## Calculated mean nearest-neighbour distance and minimum direct gap of crystals that contain gallium

For 16 crystals that contain gallium, the mean nearest-neighbour distance and minimum direct gap were calculated with PBE, using Quantum ESPRESSO, and the results are collected in the following table.

```
crystal               mean nearest-neighbour distance (Å)  minimum direct gap (eV)
GaAgSbCl (R3m)                                       2.55                    0.375
AlGa5As6 (P3m1)                                      2.48                    0.320
AlGaCu2Se4 (P-3m1)                                   2.35                    0.622
Al4Ga4P7N (Cm)                                       2.27                    0.284
YScGaN3 (P3m1)                                       2.26                    1.841
Sc2GaN3 (I4/mmm)                                     2.17                    0.535
ScGaN2 (Pmmn)                                        2.15                    1.544
TaGaSn2O6 (P4/mmm)                                   2.12                    1.623
Zn2GaInO5 (P6_3/mmc)                                 2.00                    1.229
MgGa2O4 (spinel)                                     2.00                    3.176
Sc3AlGa2N6 (Cm)                                      1.99                    2.421
ScGa5N6 (P3m1)                                       1.98                    1.893
AlGa3In2N6 (Pm)                                      1.98                    0.598
ScAl2GaN4 (P3m1)                                     1.94                    2.835
GaAlN2 (Pmc2_1)                                      1.92                    2.857
AlGaO3 (R3c)                                         1.90                    3.738
```

The largest minimum direct gap in the table is found for AlGaO3, at 3.738 eV, and the smallest minimum direct gap for Al4Ga4P7N, at 0.284 eV. On the whole, a larger minimum direct gap is accompanied by a smaller mean nearest-neighbour distance, though some exceptions occur. The trend does not hold for YScGaN3 and AlGa3In2N6: although YScGaN3 has the larger minimum direct gap of the two (1.841 eV against 0.598 eV), its mean nearest-neighbour distance of 2.26 Å is larger than the 1.98 Å of AlGa3In2N6. A further exception is given by MgGa2O4 and ScGa5N6: MgGa2O4 has the larger minimum direct gap (3.176 eV against 1.893 eV), yet its mean nearest-neighbour distance of 2.00 Å is larger than the 1.98 Å found for ScGa5N6. The 4 crystals that contain oxygen have a mean minimum direct gap of 2.442 eV, whereas the mean for the others is 1.344 eV.